## Table of maximum zone-centre phonon frequency without LO shift, minimum direct gap and minimum optical phonon frequency for crystals that contain aluminium

Calculations with PBEsol in VASP give the maximum zone-centre phonon frequency without LO shift, minimum direct gap and minimum optical phonon frequency of 12 crystals that contain aluminium. The table collects the results.

| crystal | structure | max. phonon at Γ, no LO shift (cm⁻¹) | minimum direct gap (eV) | min. optical phonon at Γ (cm⁻¹) |
|---|---|---|---|---|
| AlIn2As3 | P3m1 | 348.9 | 0.174 | 39.90 |
| Al2GaIn3Sb6 | P-4m2 | 314.2 | 0.191 | 33.49 |
| InAlSb2 | I-42d | 310.5 | 0.544 | 45.43 |
| Al2SbAs | Cm | 282.0 | 0.556 | 48.71 |
| Al3GaSb4 | P-4m2 | 334.7 | 0.829 | 52.88 |
| LaAlP2 | P3m1 | 406.6 | 0.876 | 41.11 |
| Al5GaSb6 | Pmm2 | 331.4 | 1.025 | 45.08 |
| AlInCu2S4 | P-3m1 | 456.8 | 1.150 | 17.63 |
| Y2ScAlN4 | R-3m | 638.5 | 1.179 | 104.02 |
| AlCuS2 | R-3m | 482.1 | 2.005 | 93.77 |
| LiAl2AgSe4 | I-4 | 363.7 | 2.030 | 44.17 |
| LiAl2AgS4 | I-4 | 435.5 | 2.868 | 64.59 |

A trend is visible. Crystals with a larger minimum direct gap mostly show a higher maximum zone-centre phonon frequency without LO shift. Not every pair follows this. Al2SbAs has a minimum direct gap of 0.556 eV, and AlIn2As3 one of 0.174 eV. The maximum zone-centre phonon frequency without LO shift of Al2SbAs is lower, however, at 282.0 cm⁻¹ compared with 348.9 cm⁻¹. The minimum direct gap spans a range from 0.174 eV for AlIn2As3 to 2.868 eV for LiAl2AgS4. The 3 crystals that contain sulfur have a mean minimum direct gap of 2.008 eV. For the others, the mean is 0.823 eV.